# Crystals of the ReO3 type compared by band gap, minimum optical phonon frequency and lattice parameter a

The table below lists the band gap, minimum optical phonon frequency and lattice parameter a of 8 crystals of the ReO3 type, all calculated with PBEsol in Quantum ESPRESSO.

| crystal | band gap (eV) | min. optical phonon at Γ (cm⁻¹) | a (Å) |
|---|---|---|---|
| BiCl3 | 1.052 | -27.4 | 5.371 |
| Cu3As | 0.679 | -108.1 | 4.509 |
| YF3 | 7.368 | 95.3 | 4.331 |
| InF3 | 3.888 | 106.1 | 4.128 |
| ScF3 | 6.303 | 130.1 | 4.019 |
| Cu3N | 0.000 | 92.1 | 3.765 |
| ReO3 | 0.000 | 369.2 | 3.753 |
| AlF3 | 7.489 | 216.0 | 3.614 |

The minimum optical phonon frequency ranges from -108.1 cm⁻¹ for Cu3As up to 369.2 cm⁻¹ for ReO3. The minimum optical phonon frequency and the lattice parameter a are broadly linked in an inverse way, in that crystals with a higher minimum optical phonon frequency mostly show a smaller lattice parameter a. The tendency does not hold everywhere. Compared with Cu3N, InF3 has a higher minimum optical phonon frequency (106.1 cm⁻¹ against 92.1 cm⁻¹) but a larger lattice parameter a (4.128 Å against 3.765 Å).

A negative entry among the phonon frequencies should not be read as a real vibration. It is the usual way of writing an imaginary frequency, which tells us that this arrangement of atoms is not stable.